The table lists the Debye temperature and maximum zone-centre phonon frequency without LO shift of 10 crystals of space group Cm. All values were calculated with PET-MAD-S 1.6 in UPET 0.3.1.

```
crystal      elastic Debye temperature (K)  max. phonon at Γ, no LO shift (cm⁻¹)
Mg2ZnCdSe4                           238.7                                 306.3
NbW2SiGe5                            484.8                                 310.5
Al2Ga3InSb6                          247.4                                 316.5
Zn4HgSe2S3                           266.2                                 328.9
Mg10TeSe8S                           260.2                                 351.5
Al3GaSb3P                            301.8                                 396.4
Al2GaBSb4                            303.6                                 515.9
Zr3Hf2TiN6                           560.3                                 540.5
Al5Ga3As4N4                          378.6                                 613.0
HfTiCN                               621.9                                 689.0
```

In most cases, a higher maximum zone-centre phonon frequency without LO shift comes with a higher Debye temperature. An exception is Mg10TeSe8S. Its maximum zone-centre phonon frequency without LO shift of 351.5 cm⁻¹ is higher than the 310.5 cm⁻¹ of NbW2SiGe5. Its Debye temperature of 260.2 K is lower than the 484.8 K of NbW2SiGe5.

The calculations say nothing about whether these crystals can be made. Some of them exist only on paper.